**Computed values of transverse speed of sound, lattice parameter a and Poisson's ratio across crystals of space group I-42m**

This section reports calculated transverse speed of sound, lattice parameter a and Poisson's ratio for 11 crystals of space group I-42m. All values were obtained with HSE06 as implemented in VASP 6.6.1. Calculations of this kind do not establish whether all of these crystals can be synthesised, and some of them exist only on paper.

```
crystal	transverse speed of sound (km/s)	a (Å)	Poisson's ratio
AlCd2AgTe4	1.712	6.48	0.33
Ca2InAgSe4	1.337	6.42	0.41
AlCd2AgSe4	1.844	6.08	0.35
Mg2InAgSe4	1.897	6.07	0.35
In2CdSiAs4	2.484	6.01	0.27
Mg2AlAgSe4	2.125	5.99	0.34
AlCd2AgS4	2.164	5.83	0.35
Ga2CdSiAs4	2.853	5.79	0.25
Al4SeCN2	5.105	4.77	0.24
Al4CSN2	5.746	4.68	0.25
Al4CN2O	5.877	4.38	0.26
```

In general, the transverse speed of sound is lower where the lattice parameter a is larger, with some exceptions. One departure from the trend concerns AlCd2AgTe4 and Ca2InAgSe4. With a lattice parameter a of 6.48 Å, AlCd2AgTe4 lies above Ca2InAgSe4 at 6.42 Å, but its transverse speed of sound, 1.712 km/s, is higher than that of Ca2InAgSe4, 1.337 km/s.